## Calculated minimum direct gap, ionisation energy and electron affinity of films that contain oxygen

The table lists the minimum direct gap, ionisation energy and electron affinity of 16 films that contain oxygen. All values were calculated with r2SCAN+rVV10 in VASP. Before these calculations, the structures were relaxed with r2SCAN.

```
crystal       crystal structure    film  minimum direct gap (eV)  ionisation energy (eV)  electron affinity (eV)
ZrO2(010)                P2_1/c  10.4 Å                      2.4                    3.76                    1.34
MgHf2O5(001)               Cmcm  10.4 Å                      4.3                    5.66                    1.55
MgSiO3(001)                C2/c   4.9 Å                      4.0                    6.02                    2.00
Bi2O3(010)               P2_1/c   8.1 Å                      3.1                    5.29                    2.37
ThSeO(100)               P4/nmm  10.0 Å                      1.8                    4.54                    2.72
Al2CO(11-20)              P-6m2   3.5 Å                      2.8                    5.70                    3.20
LiHC2O2(010)                P-1  14.1 Å                      3.4                    6.61                    3.21
SiO2(001)                rutile   9.4 Å                      3.3                    7.04                    3.75
CaMoO4(001)              I4_1/a   8.5 Å                      3.8                    7.76                    4.00
MoO2(001)                 Fd-3m   8.1 Å                      0.3                    4.41                    4.16
LaVO4(110)             I4_1/amd  10.5 Å                      3.2                    7.42                    4.21
In2O3(0001)                R-3c   7.4 Å                      2.1                    6.75                    4.70
TiO2(100)                rutile   4.6 Å                      3.6                    8.34                    4.71
SnSiO4(010)            P2_12_12   9.8 Å                      2.5                    7.40                    4.93
NbVO5(010)                   Cm   9.2 Å                      2.2                    7.02                    4.95
ZrGeO4(010)                Cmmm  13.4 Å                      1.7                    7.68                    5.94
```

The largest value of the electron affinity is 5.94 eV, for ZrGeO4(010). The smallest is 1.34 eV, for ZrO2(010). The electron affinity and the ionisation energy tend to rise together. A larger electron affinity mostly goes with a higher ionisation energy. One exception is MoO2(001). It has a larger electron affinity than MgSiO3(001) (4.16 eV against 2.00 eV), but a lower ionisation energy (4.41 eV against 6.02 eV). Compare also NbVO5(010) with CaMoO4(001). NbVO5(010) has the larger electron affinity of the two (4.95 eV and 4.00 eV). Even so, the ionisation energy of NbVO5(010) is lower: 7.02 eV, against 7.76 eV for CaMoO4(001). The electron affinity of MoO2(001) is 4.16 eV, that of LaVO4(110) is 4.21 eV. These are almost equal. The ionisation energy, however, is 4.41 eV for MoO2(001) and 7.42 eV for LaVO4(110).